Results for titanium-doped crystals: substitution energy and distance to the site's neighbours

Using the unnamed code and PBEsol, we obtained the substitution energy and distance to the site's neighbours of 10 titanium-doped crystals, listed in the table that follows.

| crystal | crystal structure | defect | substitution energy (eV) | mean distance to neighbours (Å) |
|---|---|---|---|---|
| Ba2LaNbO6 | C2/m | Ti-doped, cell of 40 atoms | 0.871 | 2.0781 |
| WN | WC type | Ti-doped, cell of 36 atoms | -4.226 | 2.1586 |
| ZrHfSn | P-62m | Ti-doped, cell of 27 atoms | -0.051 | 2.7540 |
| Y3Al2GaIn2N8 | Cm | Ti-doped, cell of 32 atoms | -0.071 | 2.1669 |
| ScNi2 | cubic Laves | Ti-doped, cell of 24 atoms | 0.567 | 2.8177 |
| ScTe | NiAs type | Ti-doped, +1% biaxial strain in the (0001) plane, cell of 36 atoms | 1.301 | 2.8600 |
| AgMo | P2_1/m | Ti-doped, cell of 32 atoms | -0.765 | 2.8387 |
| V | bcc | Ti-doped, cell of 32 atoms | 0.291 | 2.6235 |
| BaHfN2 | P4/nmm | Ti-doped, cell of 32 atoms | 0.239 | 2.0479 |
| Zr3HfO8 | I-42m | Ti-doped, cell of 24 atoms | 1.411 | 1.8754 |

The distance to the site's neighbours and the substitution energy do not appear to be related in any systematic way here. Of the crystals listed, 3 contain nitrogen. Their distance to the site's neighbours averages 2.1245 Å, against 2.5496 Å for the remaining ones. Although their distance to the site's neighbours is nearly identical, 2.1586 Å for Ti-doped WN and 2.1669 Å for Ti-doped Y3Al2GaIn2N8, the two differ clearly in substitution energy, with -4.226 eV and -0.071 eV.